We calculated the degree of spin polarisation near the Fermi level, density of states near the Fermi level and maximum atomic spin moment of 10 crystals of space group Pmmm that contain nickel with PBEsol, using VASP. The results are collected in the table.

```
crystal      degree of spin polarisation (%)  DOS within 0.2 eV of the Fermi level (states/eV per atom)  max. spin moment of an atom (μB)
AlCo2Ni                                 66.5                                                       1.23                               1.0
Mn2CoNi5                                21.8                                                       1.20                               2.9
MnCoNi5Au                               27.7                                                       1.19                               3.0
MnFe2Ni5                                31.2                                                       0.97                               2.9
Fe2Ni4PdIr                              31.2                                                       0.93                               2.9
Fe2Ni2PdPt3                             55.5                                                       0.88                               3.1
MnFeCoNi5                               16.1                                                       0.81                               3.1
Fe2Ni5Pd                                61.1                                                       0.77                               2.9
Fe2CoNi5                                55.0                                                       0.67                               2.8
TaCoNiIr                                42.0                                                       0.65                               0.5
```

We see no clear connection between the maximum atomic spin moment and the density of states near the Fermi level of these crystals. Of the crystals in the table, AlCo2Ni has the highest density of states near the Fermi level (1.23 states/eV per atom) and TaCoNiIr the lowest (0.65 states/eV per atom).